### Crystals that contain molybdenum and their computed formation energy and mean nearest-neighbour distance

The table below lists formation energy and mean nearest-neighbour distance for 6 crystals that contain molybdenum, all calculated with WC in GPAW.

| crystal | structure | formation energy (eV/atom) | mean nearest-neighbour distance (Å) |
|---|---|---|---|
| NbMo | R-3m | 0.26 | 2.715 |
| W3MoO12 | I4mm | -2.14 | 1.814 |
| TiMoSiGe | P3m1 | -0.36 | 2.578 |
| TaW2Mo | Pmmm | -0.11 | 2.748 |
| VMoSi3Ge | Amm2 | -0.42 | 2.594 |
| TiMoGe2 | P-6m2 | -0.31 | 2.627 |

Looking at the formation energy, NbMo sits at the top with 0.26 eV/atom, while W3MoO12 is at the bottom with -2.14 eV/atom. If you compare crystals two at a time, the one with the larger mean nearest-neighbour distance mostly also has the higher formation energy. The tendency does not hold for TaW2Mo compared with NbMo. Although the mean nearest-neighbour distance of TaW2Mo is larger, at 2.748 Å against 2.715 Å, its formation energy of -0.11 eV/atom is lower than the 0.26 eV/atom of NbMo.